## Crystals that contain nitrogen compared by volume per atom and Fermi velocity

We calculate the volume per atom and Fermi velocity of 7 crystals that contain nitrogen with PBEsol in Quantum ESPRESSO and collect the values in the table below.

| crystal | structure | volume per atom (Å³) | mean Fermi velocity (×10⁵ m/s) |
|---|---|---|---|
| Hf2CN | P4/mmm | 11.80 | 9.1 |
| HfNbCN | R3m | 11.27 | 6.8 |
| V2N | CdI2 type | 10.27 | 4.1 |
| Ti2CN | P-3m1 | 9.65 | 3.6 |
| MnN | NiAs type | 7.96 | 2.2 |
| Ni2NF | P-4m2 | 10.04 | 1.7 |
| MnN | zinc blende | 9.29 | 1.4 |

Hf2CN has the largest volume per atom in the table, 11.80 Å³, and MnN (NiAs type) the smallest, 7.96 Å³. A larger volume per atom tends to go with a higher Fermi velocity.

Ni2NF and Ti2CN go against this tendency: Ni2NF has the larger volume per atom (10.04 Å³ against 9.65 Å³), yet its Fermi velocity is lower (1.7 ×10⁵ m/s against 3.6 ×10⁵ m/s). The 3 crystals that contain carbon have a mean volume per atom of 10.91 Å³, the others one of 9.39 Å³.